For 6 point defects in crystals that contain tin, the substitution energy, distance to the site's neighbours, change in volume per atom and maximum gap near the Fermi level were calculated with r2SCAN+D3(BJ)-ATM in the unnamed plane-wave code, and the results are collected in the following table.

| crystal | crystal structure | defect | substitution energy (eV) | mean distance to neighbours (Å) | change in volume (%) | max. gap near the Fermi level (eV) |
|---|---|---|---|---|---|---|
| GeSnO4 | Cmmm | Bi-doped, cell of 24 atoms | 3.227 | 2.16 | 6.8 | 0.8 |
| Ge2SnO6 | C2 | Bi-doped, cell of 36 atoms | 2.591 | 2.11 | 1.3 | 1.6 |
| SnO2 | P4_2/mnm | N-doped, cell of 48 atoms | 4.585 | 2.11 | 0.5 | 1.9 |
| Cu2ZnSnSe4 | I-4 | Zr-doped, cell of 40 atoms | -2.297 | 2.55 | 0.0 | 0.4 |
| Cu2ZnSnS4 | I-4 | Cd-doped, cell of 32 atoms | 0.392 | 2.49 | -0.1 | 0.6 |
| Ga4SnSb2Te | I-42m | Se-doped, cell of 32 atoms | -0.260 | 2.61 | -1.3 | 0.4 |

In general, a larger maximum gap near the Fermi level is accompanied by a higher substitution energy, although the relation is not strict. Comparison of Bi-doped Ge2SnO6 with Bi-doped GeSnO4 shows a departure from this pattern. The maximum gap near the Fermi level of Bi-doped Ge2SnO6 is larger (1.6 eV compared with 0.8 eV), whereas its substitution energy is lower (2.591 eV compared with 3.227 eV). The highest substitution energy in the table is found for N-doped SnO2 (4.585 eV), and the lowest substitution energy for Zr-doped Cu2ZnSnSe4 (-2.297 eV).

In each case the defect is neutral, and the energy is calculated for atoms exchanged with the pure elements.